The table below lists the band gap and maximum zone-centre phonon frequency without LO shift of 7 crystals of space group P3m1 that contain selenium, calculated with r2SCAN in the unnamed plane-wave code.

```
crystal,band gap (eV),"max. phonon at Γ, no LO shift (cm⁻¹)"
Zn3CdSe4,1.41,235.5
CdPbTeSe,1.00,166.9
ZnPbTeSe,0.97,202.5
Zn2HgTe2Se,0.47,213.9
HgPbTeSe,0.41,149.7
Cd3HgTe2Se2,0.16,186.0
AuBSe2,0.00,765.8
```

Of all entries, Zn3CdSe4 has the largest band gap at 1.41 eV, while AuBSe2 has the smallest at 0.00 eV. Band gap and maximum zone-centre phonon frequency without LO shift do not appear to be related in any clear way here.